I calculated the densities of states near the Fermi level of 8 crystals of space group P4/mmm that contain carbon with LDA. The program used was VASP. The results are collected in the table. A relaxation with PBE was done first. The calculations here use the resulting structures. Unlike the other values, the mean atomic mass is not a result of the calculations. It is taken from the formula.

| crystal | DOS within 0.2 eV of the Fermi level (states/eV per atom) | mean atomic mass (u) |
|---|---|---|
| ZrTiC2 | 0.16 | 40.8 |
| Hf2TaNbC4 | 0.29 | 84.9 |
| ZrTaC2 | 0.29 | 74.0 |
| V2BC | 0.47 | 31.2 |
| Mn2GaFeC | 0.85 | 49.5 |
| Mn2FeSiC | 0.91 | 41.2 |
| Mn6Cu2CO | 0.95 | 48.5 |
| Mn2FeSnC | 1.03 | 59.3 |

Among these crystals, the density of states near the Fermi level is highest for Mn2FeSnC, with 1.03 states/eV per atom. It is lowest for ZrTiC2, with 0.16 states/eV per atom. In this table, the density of states near the Fermi level and the mean atomic mass are not clearly related. The mean density of states near the Fermi level differs between two groups. It is 0.94 states/eV per atom for the 4 crystals that contain manganese. It is 0.30 states/eV per atom for the others.